### Calculated ionisation energy and electron affinity of films that contain germanium

The table collects calculated ionisation energy and electron affinity for 19 films that contain germanium. The method was HSE06@PBE, and the program GPAW 26.7.0. Before these calculations, the structures were relaxed with PBEsol.

| crystal | crystal structure | film | ionisation energy (eV) | electron affinity (eV) |
|---|---|---|---|---|
| ZnGeO3(11-20) | R-3 | 5.0 Å | 8.46 | 4.70 |
| Ge2TeS(010) | Cm | 4.0 Å | 5.16 | 3.66 |
| MgGe3SnO8(100) | – | 10 Å, Sn at the surface | 6.89 | 2.33 |
| GeS(11-20) | R3m | 5.6 Å | 4.94 | 3.85 |
| Ge3Te2S(010) | Cm | 8.1 Å | 4.98 | 3.84 |
| Ge3Sn2Te3S2(010) | Cm | 4.1 Å | 4.97 | 3.56 |
| K2GeF6(10-10) | P-3m1 | 14.6 Å | 9.20 | 0.89 |
| GeSnTeS(11-20) | R3m | 8.3 Å | 4.85 | 3.77 |
| Si3GeC2(110) | C222_1 | 13.6 Å | 5.03 | 3.94 |
| MgGeO3(001) | C2/m | 18.7 Å | 7.79 | 3.39 |
| Si3Ge2Sn(010) | Imm2 | 8.1 Å, H-capped | 4.76 | 3.23 |
| Li2GeO3(100) | Cmc2_1 | 9.6 Å | 7.57 | 2.00 |
| GeSe(11-20) | R3m | 9.8 Å | 4.88 | 4.02 |
| SiGe3(10-10) | P6_3mc | 10.3 Å, H-capped | 4.75 | 3.34 |
| Zn2GeSn2O8(100) | C2/m | 5.2 Å | 8.43 | 4.58 |
| GeSnO4(010) | P2_1/c | 4.9 Å | 8.84 | 6.07 |
| Li2ZnGeO4(010) | C2/m | 4.4 Å | 6.83 | 3.45 |
| SiGe(10-10) | wurtzite | 13.5 Å, H-capped | 4.67 | 3.34 |
| Ge2SnTe2Se(010) | Cm | 10.4 Å | 4.70 | 4.01 |

The ionisation energy and the electron affinity of these crystals do not appear to be related in any clear way. Dividing the table into the 7 crystals that contain oxygen and those that do not gives mean ionisation energy values of 7.83 eV and 5.24 eV respectively.